### Table of band gap and density for crystals with the zinc-blende structure

Each of the 10 crystals with the zinc-blende structure in the table has its band gap and density from a calculation with BEEF-vdW, run in VASP.

| crystal | band gap (eV) | density (g/cm³) |
|---|---|---|
| TaGe | 0.00 | 8.3 |
| GaP | 1.59 | 4.0 |
| InAs | 0.00 | 5.2 |
| CaTe | 3.12 | 3.0 |
| InP | 0.44 | 4.5 |
| CoN | 0.00 | 6.2 |
| BeTe | 2.18 | 4.9 |
| NiN | 0.00 | 5.8 |
| GaN | 1.57 | 5.9 |
| SiGe | 0.78 | 3.8 |

Of all entries, TaGe shows the highest density and CaTe the lowest density. There is a tendency for the density to be lower in crystals whose band gap is larger. The tendency does not hold for BeTe and SiGe. The band gap of BeTe is larger (2.18 eV against 0.78 eV), but its density is higher (4.9 g/cm³ against 3.8 g/cm³).